## Substitution energy, distance to the site's neighbours and change in volume per atom for a set of point defects in crystals that contain nickel

Here we compare 14 point defects in crystals that contain nickel. For each one the table gives the substitution energy, distance to the site's neighbours and change in volume per atom. The values come from PET-MAD-S 1.6 calculations in UPET.

```
crystal,crystal structure,defect,substitution energy (eV),mean distance to neighbours (Å),change in volume (%)
Ni3IrSi3Ge,Pm,"Ga-doped, cell of 32 atoms",0.200,2.546,0.490
Al3Ni2,P-3m1,"Pb-doped, cell of 30 atoms",1.831,2.786,2.251
Ni3Cu3Sb2,P-4m2,"Pb-doped, cell of 32 atoms",0.785,2.711,0.570
Ni3IrSi4,Pm,"As-doped, cell of 32 atoms",0.607,2.499,0.853
NiPtAs4,P2_1/c,"P-doped, cell of 24 atoms",-0.049,2.387,-0.815
ZnAl4Ni,I422,"Cd-doped, cell of 24 atoms",1.476,2.634,2.908
SrNiCuAs2,I-4m2,"Bi-doped, cell of 25 atoms",0.908,2.703,3.213
Al4Ni3Pt,Cmmm,"Pb-doped, cell of 32 atoms",4.880,2.848,3.511
Ni3Pb2S2,R-3m,"In-doped, cell of 28 atoms",-0.342,2.826,-1.354
NbNiSi,half-Heusler,"Ti-doped, cell of 24 atoms",-1.447,2.394,-0.720
Hf6NiSb2,P-62m,"Ge-doped, cell of 27 atoms",-0.086,2.891,-1.259
NiSi2,fluorite,"Mg-doped, cell of 48 atoms",-0.459,2.449,0.734
V3Ni,Pm-3n,"Nb-doped, cell of 32 atoms",0.446,2.748,1.361
NiSbS,P2_13,"Se-doped, cell of 24 atoms",0.241,2.498,1.113
```

Crystals with a higher substitution energy mostly have a larger change in volume per atom as well. Se-doped NiSbS has a substitution energy of 0.241 eV and a change in volume per atom of 1.113 %. Pb-doped Ni3Cu3Sb2 has a higher substitution energy, 0.785 eV. Its change in volume per atom, 0.570 %, is nonetheless smaller. This pair goes against the trend.

Ti-doped NbNiSi shows the lowest substitution energy, -1.447 eV. Pb-doped Al4Ni3Pt shows the highest, 4.880 eV. Group the crystals. Those that contain aluminium (3 of them) average 2.729 eV in substitution energy. The remaining ones average 0.073 eV. All defects here are neutral, and we take their energies for atoms exchanged with the pure elements.